Computed Poisson's ratio, volume per atom, transverse speed of sound and longitudinal speed of sound for a set of crystals of space group P1

The following table gives calculated values for the Poisson's ratio, volume per atom, transverse speed of sound and longitudinal speed of sound of 15 crystals of space group P1. The calculations were carried out in VASP with PBEsol.

```
crystal        Poisson's ratio  volume per atom (Å³)  transverse speed of sound (km/s)  longitudinal speed of sound (km/s)
Al3InB2N6                0.250                  9.34                               5.6                                 9.7
ZrTiSi2N4O2              0.309                 14.34                               3.9                                 7.3
YAl2Ga2InN6              0.303                 12.49                               3.8                                 7.1
ScInSiGeO7               0.330                 12.24                               3.5                                 6.9
Ti2SiGeN4O2              0.310                 14.71                               3.6                                 6.8
BPSO3                    0.141                 12.84                               4.4                                 6.8
SiGe3N4O2                0.199                 13.35                               4.0                                 6.6
ZrHf2SnO8                0.319                 11.59                               3.2                                 6.3
Be2SiSnSb2As2            0.237                 23.00                               2.9                                 4.9
MgZnSi2S6                0.262                 21.31                               2.6                                 4.6
PdPt3Te7Se               0.358                 23.18                               1.8                                 3.9
Ba2SeS3                  0.347                 29.21                               1.8                                 3.6
Al2GaInSe6               0.244                 25.57                               2.0                                 3.4
Ba2Se3S                  0.342                 31.06                               1.6                                 3.3
Te5Se                    0.239                 30.59                               1.8                                 3.1
```

Among these crystals, the transverse speed of sound is highest for Al3InB2N6 and lowest for Ba2Se3S, with values of 5.6 km/s and 1.6 km/s respectively. There is a general tendency for the longitudinal speed of sound to be higher where the transverse speed of sound is higher.

Not every crystal fits this picture. For SiGe3N4O2 the transverse speed of sound is 4.0 km/s, which is higher than the 3.5 km/s of ScInSiGeO7, but for ScInSiGeO7 the longitudinal speed of sound is 6.9 km/s, and that of SiGe3N4O2, 6.6 km/s, is lower. The same kind of deviation appears for BPSO3 and YAl2Ga2InN6. The transverse speed of sound is higher for BPSO3 (4.4 km/s) than for YAl2Ga2InN6 (3.8 km/s), and yet BPSO3 has the lower longitudinal speed of sound, 6.8 km/s compared with 7.1 km/s. Of the crystals in the table, 5 contain selenium. Their mean transverse speed of sound is 1.8 km/s, whereas the remaining crystals have a mean of 3.8 km/s.